Table of linear thermal expansion coefficient at 300 K and effective electron mass for crystals that contain sulfur

Below are linear thermal expansion coefficient at 300 K and effective electron mass of 6 crystals that contain sulfur. We calculated them with VASP 6.6.1 at the PBEsol level.

\begin{tabular}{lrr}
\hline
crystal & linear thermal expansion at 300 K (×10⁻⁶/K) & electron mass (mₑ) \\
\hline
Cd4TeS3 (P-43m) & 4 & 0.08 \\
ZnCdSeS (R3m) & 6 & 0.10 \\
MgZnSeS (R3m) & 7 & 0.15 \\
HfS2 (Fd-3m) & 10 & 0.25 \\
K8Se3S (Pm-3m) & 27 & 0.32 \\
CoAsS (P2\_13) & 8 & 2.43 \\
\hline
\end{tabular}

In this table, effective electron mass and linear thermal expansion coefficient at 300 K tend to rise together. An example against the trend: CoAsS has an effective electron mass of 2.43 mₑ, HfS2 one of 0.25 mₑ. The linear thermal expansion coefficient at 300 K of CoAsS is 8 ×10⁻⁶/K, which is smaller than 10 ×10⁻⁶/K for HfS2. The effective electron mass ranges from 0.08 mₑ for Cd4TeS3 to 2.43 mₑ for CoAsS.